Table of mean nearest-neighbour distance, band gap, surface energy and electron affinity for films that contain germanium

With PBEsol in the unnamed plane-wave code, the mean nearest-neighbour distance, band gap, surface energy and electron affinity were calculated for 9 films that contain germanium, and the table collects the results.

```
crystal            crystal structure    film  mean nearest-neighbour distance (Å)  band gap (eV)  surface energy (J/m²)  electron affinity (eV)
SiGeO4(010)                     Cmmm  12.2 Å                               1.7960            2.4                   1.10                     5.4
Zn2GeSnAs4(100)                  I-4   8.6 Å                               2.4476            0.2                   0.84                     4.7
GeSnPb3C3(11-20)                P3m1   7.9 Å                               2.2595            0.4                   0.83                     4.4
GeSn3C2(11-20)                  P3m1   3.7 Å                               2.1682            0.6                   0.75                     4.2
GeSn4Te2S3(010)                  R3m   4.2 Å                               2.6466            1.1                   0.21                     3.7
Si3GeSn2C4(11-20)                R3m   3.4 Å                               1.9257            0.8                   1.09                     4.0
ZrGeO4(100)                     C2/m   5.6 Å                               1.8781            3.5                   0.67                     3.1
Ge3SnTe2Se2(010)                  Cm   4.1 Å                               2.6353            0.8                   0.26                     4.0
GeO2(101)                     rutile   7.3 Å                               1.7855            2.3                   1.62                     5.1
```

In the table, the largest electron affinity belongs to SiGeO4(010) (5.4 eV) and the smallest electron affinity to ZrGeO4(100) (3.1 eV). The electron affinity and the surface energy tend to increase together across the table. An exception is GeSnPb3C3(11-20): its electron affinity is larger than that of Si3GeSn2C4(11-20) (4.4 eV against 4.0 eV), yet its surface energy is lower (0.83 J/m² against 1.09 J/m²).